The table covers 10 crystals that contain selenium. Its columns give the effective hole mass, minimum direct gap and mean nearest-neighbour distance, as calculated with LDA in CP2K. The mean atomic mass comes from the formula alone, not from the calculations.

| crystal | hole mass (mₑ) | minimum direct gap (eV) | mean nearest-neighbour distance (Å) | mean atomic mass (u) |
|---|---|---|---|---|
| Mg4TeSe3 (R3m) | 0.45 | 1.32 | 2.584 | 57.72 |
| Cd5Se4S (R3m) | 0.12 | 0.39 | 2.582 | 91.00 |
| Cd3Se2S (Imm2) | 0.14 | 0.49 | 2.547 | 87.87 |
| Al4TeSe2S (P3m1) | 0.30 | 1.33 | 2.455 | 53.19 |
| ZnCd4Se2S3 (Imm2) | 0.21 | 0.58 | 2.453 | 76.91 |
| Mo2SeS3 (Pm) | 0.70 | 1.50 | 2.406 | 61.18 |
| Zn2HgSeS2 (P3m1) | 0.17 | 0.48 | 2.366 | 79.07 |
| Zn3Hg2SeS4 (Imm2) | 0.15 | 0.42 | 2.365 | 80.45 |
| VBiSe4 (P2_1/m) | 0.56 | 0.71 | 2.342 | 95.97 |
| Zn8SeS7 (P3m1) | 0.41 | 1.53 | 2.305 | 51.65 |

The minimum direct gap and the effective hole mass tend to rise together. A larger minimum direct gap usually goes with a larger effective hole mass. Compare Al4TeSe2S and VBiSe4. The minimum direct gap is 1.33 eV for Al4TeSe2S and 0.71 eV for VBiSe4. The effective hole mass is 0.30 mₑ for Al4TeSe2S and 0.56 mₑ for VBiSe4. So Al4TeSe2S has the larger minimum direct gap but the smaller effective hole mass.

The mean effective hole mass is 0.16 mₑ for the 3 crystals that contain cadmium. It is 0.39 mₑ for the rest. The effective hole mass of Mo2SeS3 is 0.70 mₑ. This is the largest value in the table. The effective hole mass of Cd5Se4S is the smallest, at 0.12 mₑ. Whether all of these crystals can be made is not shown by such calculations. Some of them exist only on paper.